# Results for crystals that contain germanium: formation energy and volume per atom

The table lists the formation energy and volume per atom of 16 crystals that contain germanium, which we calculate with PBEsol in VASP.

```
crystal    structure  formation energy (eV/atom)  volume per atom (Å³)
CdRe6GeC2     P4/mmm                      0.5395                13.590
Ir4Si3Ge          Pm                     -0.6267                14.405
NiGe2           Cmce                     -0.2366                14.691
Si3GeO8         P312                     -2.5704                16.324
Pd2Si3Ge       Pn-3m                     -0.2596                16.378
Si8Ge5C3          Cm                      0.2852                16.771
AlInGe4N2      P-6m2                      0.2248                16.968
Li2MoGeS6        R-3                     -0.4994                17.190
Ge3C           P-3m1                      0.5355                17.362
Si12GeSn         R3m                      0.0519                21.092
Ge3Sn5C2       I-4m2                      0.5059                22.840
Ca2AuGe         Amm2                     -0.6699                24.214
Ge4Sn           C2/m                      0.0293                25.000
SiGe5Sn2          Pm                      0.0674                25.127
Ge2Sn       I4_1/amd                      0.0467                26.658
BeGeBi2         P3m1                      0.2967                27.512
```

Sorting by volume per atom leaves the formation energy without a clear pattern. Si3GeO8 and Pd2Si3Ge have nearly the same volume per atom (16.324 Å³ and 16.378 Å³), but clearly different values of formation energy: -2.5704 eV/atom and -0.2596 eV/atom. Si3GeO8 gives the lowest formation energy we find in this table, -2.5704 eV/atom, while CdRe6GeC2 gives the highest formation energy, 0.5395 eV/atom. Averaged over the 4 crystals that contain carbon, the formation energy is 0.4665 eV/atom, against -0.3455 eV/atom for the remaining crystals.